Table: volume per atom and density of crystals that contain yttrium

For 13 crystals that contain yttrium, the table lists volume per atom and density. These are calculated values, obtained with PBE in the unnamed code.

| crystal | volume per atom (Å³) | density (g/cm³) |
|---|---|---|
| KYMg6 (Amm2) | 27.7 | 2.1 |
| YGeF5 (F-43m) | 16.4 | 3.7 |
| Y2SiO (P6/mmm) | 22.5 | 4.1 |
| YAl2N3 (P6/mmm) | 10.9 | 4.7 |
| YAs4 (Im-3m) | 26.3 | 4.9 |
| NaYPb4 (P4/mmm) | 51.1 | 5.1 |
| YCu (rock salt) | 23.8 | 5.3 |
| YTaTe2I (P4/mmm) | 39.4 | 5.5 |
| YN (WC type) | 14.9 | 5.7 |
| LaY3O6 (P3m1) | 14.5 | 5.7 |
| YPbF3 (P6_3/mmc) | 19.0 | 6.2 |
| YRh (CsCl type) | 20.3 | 7.9 |
| YTl2 (fluorite) | 32.2 | 8.6 |

Comparing volume per atom with density across these crystals, I find no recognisable pattern. Remember that density equals mean atomic mass divided by volume per atom. In units of u and Å³, the quotient times 1.6605 is the density in g/cm³. Of all the crystals here, NaYPb4 has the largest volume per atom (51.1 Å³) and YAl2N3 the smallest (10.9 Å³).